# Mean nearest-neighbour distance and band gap across single layers

Below are the mean nearest-neighbour distance and band gap of 10 single layers, all computed with LDA using CP2K.

| crystal | mean nearest-neighbour distance (Å) | band gap (eV) |
|---|---|---|
| ScInSb2Te6 | 2.886 | 0.00 |
| ZnIn2Te4 | 2.727 | 0.00 |
| GeSn3Te4Se4 | 2.717 | 0.00 |
| HgGeTe2 | 2.671 | 0.00 |
| GaHgSe2 | 2.517 | 0.00 |
| Ge2TeS | 2.465 | 0.92 |
| VSeS | 2.354 | 0.00 |
| YCI | 2.218 | 0.00 |
| MgPbO2 | 2.067 | 2.91 |
| B2CS | 1.687 | 1.30 |

ScInSb2Te6 tops the table in mean nearest-neighbour distance with 2.886 Å, while B2CS is at the bottom with 1.687 Å. Where the mean nearest-neighbour distance is larger, the band gap is usually smaller. Ge2TeS and YCI are an exception. With 2.465 Å against 2.218 Å, Ge2TeS has the larger mean nearest-neighbour distance, yet its band gap of 0.92 eV is larger than the 0.00 eV of YCI.